**Table of density and volume per atom for crystals of space group C2/m**

For 11 crystals of space group C2/m, we worked out the density and volume per atom. The method was LDA, and the program was SIESTA. The table shows the values. The mean atomic mass is not a calculated result. It follows from the formula.

```
crystal	density (g/cm³)	mean atomic mass (u)	volume per atom (Å³)
ZrTi3N4	6.1	36.4	9.825
Sc4AlN5	4.4	27.7	10.396
ZrHfS4	5.3	66.3	20.861
Ba2BiSbO6	7.6	70.1	15.422
Sc2Sn2O7	4.7	39.9	14.087
Mg2ZnC3N6	3.1	19.5	10.437
V2ZnO6	4.7	29.3	10.351
RhAsSe3	6.3	82.9	21.994
Co5Cu	9.8	59.7	10.149
ZnGeO3	6.1	37.2	10.108
BiSbS3	6.2	85.4	23.017
```

- Crystals with a larger volume per atom mostly have a higher mean atomic mass as well. This is a trend, not a strict rule.
- Mg2ZnC3N6 does not fit the trend when compared with ZnGeO3. It has the larger volume per atom of the two (10.437 Å³ and 10.108 Å³). However, its mean atomic mass is lower (19.5 u and 37.2 u).
- One more exception is Sc4AlN5 compared with ZrTi3N4. Its volume per atom is larger, 10.396 Å³ against 9.825 Å³. Its mean atomic mass is lower, 27.7 u against 36.4 u.
- For volume per atom, V2ZnO6 and Co5Cu are almost equal (10.351 Å³ and 10.149 Å³). For mean atomic mass, they are clearly apart (29.3 u and 59.7 u).